### Computed minimum direct gaps for a set of crystals of space group P3_121

Using Quantum ESPRESSO at the LDA level, the minimum direct gaps were computed for 8 crystals of space group P3_121, and the table below reports them. A prior relaxation with PBEsol provided the crystal structures on which these calculations are based. While the other values are calculated, the mean atomic mass is simply obtained from the chemical formula.

```
crystal  minimum direct gap (eV)  mean atomic mass (u)
BeF2                        8.31                 15.67
BPO4                        7.17                 17.63
SiO2                        5.90                 20.03
ZrO2                        4.52                 41.07
TiO2                        3.45                 26.62
GeO2                        3.36                 34.88
BaZnO2                      2.34                 58.68
HgSe                        0.59                139.78
```

Across the table, crystals with a larger minimum direct gap mostly have a lower mean atomic mass, although the link is not strict. The comparison between ZrO2 and TiO2 departs from this pattern, since ZrO2 has the larger minimum direct gap, 4.52 eV against 3.45 eV, while its mean atomic mass is higher, 41.07 u against 26.62 u. Among all entries, BeF2 shows the largest minimum direct gap and HgSe the smallest minimum direct gap, with values of 8.31 eV and 0.59 eV respectively.